Computed densities of states near the Fermi level for crystals of space group Cmmm

Calculated values, PBE in SIESTA: densities of states near the Fermi level for 8 crystals of space group Cmmm, one row per crystal. The mean atomic mass is fixed by the formula, so it is not part of the calculated results.

```
crystal,mean atomic mass (u),DOS within 0.2 eV of the Fermi level (states/eV per atom)
V2O5,26.0,0.19
CrMoO4,35.3,0.27
GeSnSe4,84.5,0.46
Al3Ni5,46.8,0.50
MnFe4Co3,56.9,0.55
HfTiC,79.5,0.59
MgMn2B2,31.2,0.67
ZnCu3O4,40.0,0.86
```

In these crystals the density of states near the Fermi level and the mean atomic mass look unrelated. The density of states near the Fermi level runs from 0.19 states/eV per atom for V2O5 up to 0.86 states/eV per atom for ZnCu3O4.